Calculated density and mean nearest-neighbour distance for crystals of space group P4/mmm

Below you'll find density and mean nearest-neighbour distance for 18 crystals of space group P4/mmm. These are calculated values (PET-OMat-S, run in UPET 0.3.1). The mean atomic mass is taken from the formula, not from any of the calculations.

| crystal | density (g/cm³) | mean nearest-neighbour distance (Å) | mean atomic mass (u) |
|---|---|---|---|
| Mg2SO | 2.8 | 2.391 | 24 |
| FeNiN | 7.4 | 1.902 | 43 |
| Al4CoNi2Rh | 6.5 | 2.498 | 48 |
| K3Bi2SbO9 | 5.9 | 2.250 | 53 |
| MgZn2Ni | 6.1 | 2.604 | 53 |
| Mn3Fe2Ni5 | 7.9 | 2.493 | 57 |
| Co7Cu | 9.0 | 2.480 | 60 |
| Ba2HfTiO6 | 7.1 | 2.196 | 60 |
| ZnCoSn2S4 | 4.1 | 2.373 | 61 |
| Ba2HfGeO6 | 7.5 | 2.164 | 62 |
| Ti4Mn2BeOs | 7.6 | 2.601 | 63 |
| Cu3Pd | 9.7 | 2.618 | 74 |
| Al2CoPt | 9.7 | 2.550 | 77 |
| TiTa2Co9 | 11.0 | 2.543 | 78 |
| Nb5V4W | 8.7 | 2.756 | 85 |
| TaPb2BiO6 | 9.5 | 2.240 | 90 |
| Mn2Pd5Pt | 11.5 | 2.770 | 105 |
| LuPtSn2 | 11.7 | 3.112 | 152 |

The highest density here belongs to LuPtSn2, at 11.7 g/cm³. The lowest density belongs to Mg2SO, at 2.8 g/cm³. There is a general tendency for the density to be higher where the mean atomic mass is higher, with some exceptions. It doesn't hold for ZnCoSn2S4 and FeNiN. With 61 u against 43 u, ZnCoSn2S4 has the higher mean atomic mass of the two, yet its density (4.1 g/cm³) is lower than that of FeNiN (7.4 g/cm³). The explanation for ZnCoSn2S4 being less dense than FeNiN, despite its heavier atoms, is space. Each atom in ZnCoSn2S4 takes up 24.637 Å³, compared with 9.659 Å³ in FeNiN, and density is mean atomic mass over volume per atom. The same thing happens with Ti4Mn2BeOs and Co7Cu. The mean atomic mass of Ti4Mn2BeOs is higher than that of Co7Cu (63 u vs. 60 u), yet its density is lower (7.6 g/cm³ vs. 9.0 g/cm³). For Ti4Mn2BeOs the atoms are heavier than for Co7Cu, but the volume per atom is larger as well (13.617 Å³ against 10.979 Å³). Density is the ratio of mass to volume, and here the volume wins, so Ti4Mn2BeOs ends up less dense.